Calculated gap between filled and empty levels, distance to the site's neighbours and change in volume per atom for potassium-doped crystals

What follows are calculated gap between filled and empty levels, distance to the site's neighbours and change in volume per atom for 9 potassium-doped crystals. I did the calculations in the unnamed code at the r2SCAN level.

```
crystal   crystal structure                     defect  gap between filled and empty levels (eV)  mean distance to neighbours (Å)  change in volume (%)
BaBiO3                 C2/m  K-doped, cell of 30 atoms                                     0.000                            2.944                -1.766
Ca5P8                  C2/m  K-doped, cell of 26 atoms                                     0.000                            3.183                 2.033
LiNbO3                  R3c  K-doped, cell of 40 atoms                                     3.682                            2.522                 5.094
Li2O           antifluorite  K-doped, cell of 48 atoms                                     5.712                            2.338                 6.447
Cs2MnTe2               C2/c  K-doped, cell of 30 atoms                                     2.570                            3.950                -1.252
SrMoO4               I4_1/a  K-doped, cell of 48 atoms                                     0.000                            2.702                 1.036
SrSiO3     cubic perovskite  K-doped, cell of 40 atoms                                     0.000                            2.611                -0.139
BaAgBi             P6_3/mmc  K-doped, cell of 24 atoms                                     0.000                            3.720                 0.120
NaLuS2                 R-3m  K-doped, cell of 28 atoms                                     2.684                            2.988                 2.525
```

As far as I can see, gap between filled and empty levels and change in volume per atom tend to rise together here. Compare K-doped Cs2MnTe2 with K-doped Ca5P8. The gap between filled and empty levels of K-doped Cs2MnTe2 is 2.570 eV, that of K-doped Ca5P8 0.000 eV, but the change in volume per atom of K-doped Cs2MnTe2, -1.252 %, is smaller than that of K-doped Ca5P8, 2.033 %. Of all the crystals here, K-doped Li2O has the largest change in volume per atom, 6.447 %, and K-doped BaBiO3 the smallest change in volume per atom, -1.766 %.